Crystals that contain nitrogen, calculated elastic constant C13, elastic constant C44, Young's modulus and density

Below are elastic constant C13, elastic constant C44, Young's modulus and density of 15 crystals that contain nitrogen. We calculated them with MACE 0.3.16 at the MACE-MPA-0 level.

```
crystal            C13 (GPa)  C44 (GPa)  Young's modulus (GPa)  density (g/cm³)
Hf2TaC2N (P-3m1)         171     200.54                 480.95            13.64
Si5CN8 (R-3m)            107     137.78                 420.30             3.80
TiTaN2 (P-3m1)           186     105.13                 382.06            10.25
HfV5CN5 (P3m1)           222     107.39                 301.56             7.42
ZrHfVN3 (P-3m1)          188     126.55                 296.81             9.22
Sc5In2N7 (R-3m)           83      96.10                 283.29             5.49
Ta4CN3 (P-3m1)           289     109.50                 271.53            14.92
Fe2Co2N (P4/mmm)         159      91.85                 249.93             7.70
Ti4In2CN (P-3m1)          76      71.41                 205.48             6.22
MgAl2N2 (R-3m)            60      34.94                 191.74             3.14
AlGa3In4N8 (P3m1)         76      52.16                 158.84             6.09
Al5InAsN5 (P3m1)         108      36.89                 137.24             4.19
In5P4N (R3m)              46      24.83                  75.36             4.85
RbScFeN2 (P-4m2)           7       0.76                  35.19             3.61
Cs2INO8 (I-4m2)            7       3.45                  12.74             3.26
```

A higher density mostly goes with a higher elastic constant C13 here. Compare Ti4In2CN (density 6.22 g/cm³, elastic constant C13 76 GPa) with Al5InAsN5 (density 4.19 g/cm³, elastic constant C13 108 GPa). Here the crystal with the higher density has the lower elastic constant C13.